We collect here the change in volume per atom and maximum atomic spin moment of 11 point defects in crystals that contain magnesium. r2SCAN calculations in the unnamed plane-wave code provide every value.

```
crystal    crystal structure                      defect  change in volume (%)  max. spin moment of an atom (μB)
MgVO3                   Cmcm  Fe-doped, cell of 40 atoms                  0.16                              3.69
Mg2VO4                spinel                    6.25% Cl                  4.69                              1.50
MgSe               rock salt  Ge-doped, cell of 54 atoms                  0.41                              0.76
MgWO4                   P2/c                      25% Cu                 -0.18                              0.72
MgS                rock salt   P-doped, cell of 54 atoms                  0.38                              0.35
K2MgZnF6               Fm-3m                    14.3% Tl                  3.83                              0.20
Mg3BN3              P6_3/mmc  Ge-doped, cell of 56 atoms                  1.59                              0.19
MgGeP2                 I-42d  Bi-doped, cell of 40 atoms                  1.54                              0.17
MgIn2S4               spinel  Na-doped, cell of 28 atoms                  1.78                              0.12
Mg2HfGeO6                 R3  Ga-doped, cell of 40 atoms                 -1.28                              0.10
MgTiO3                   R-3  Li-doped, cell of 40 atoms                  0.18                              0.08
```

Across the table, the change in volume per atom and the maximum atomic spin moment appear unrelated. The maximum atomic spin moment ranges from 0.08 μB for Li-doped MgTiO3 to 3.69 μB for Fe-doped MgVO3.